Films that contain germanium: ionisation energy, electron affinity and surface energy

This table records the ionisation energy, electron affinity and surface energy obtained for 7 films that contain germanium. All values were calculated with r2SCAN in GPAW.

| crystal | crystal structure | film | ionisation energy (eV) | electron affinity (eV) | surface energy (J/m²) |
|---|---|---|---|---|---|
| MgGeP2(110) | I-42d | 8.2 Å | 5.587 | 4.333 | 0.8 |
| NaAlGe(100) | P4/nmm | 8.3 Å | 3.294 | 3.104 | 0.6 |
| Cu2GeS3(010) | Imm2 | 22.1 Å | 4.803 | 4.787 | 0.4 |
| Mg2Ge(311) | antifluorite | 17.3 Å | 3.809 | 3.699 | 1.3 |
| GeO2(100) | Pbcn | 8.6 Å | 8.784 | 6.372 | 1.8 |
| MgGeO3(001) | Pnma | 5.0 Å | 6.453 | 3.598 | 1.4 |
| ZrSiGe2O8(100) | Cmmm | 9.3 Å | 7.160 | 5.696 | 1.1 |

At 6.372 eV, GeO2(100) showed the largest electron affinity of the table. NaAlGe(100) showed the smallest electron affinity, at 3.104 eV. A larger electron affinity generally went together with a higher ionisation energy. Cu2GeS3(010) and MgGeO3(001) did not follow this tendency. Cu2GeS3(010) had the larger electron affinity of the two (4.787 eV against 3.598 eV), but its ionisation energy of 4.803 eV was lower than the 6.453 eV of MgGeO3(001). The mean electron affinity was 5.222 eV for the 3 crystals that contain oxygen, and 3.981 eV for the rest.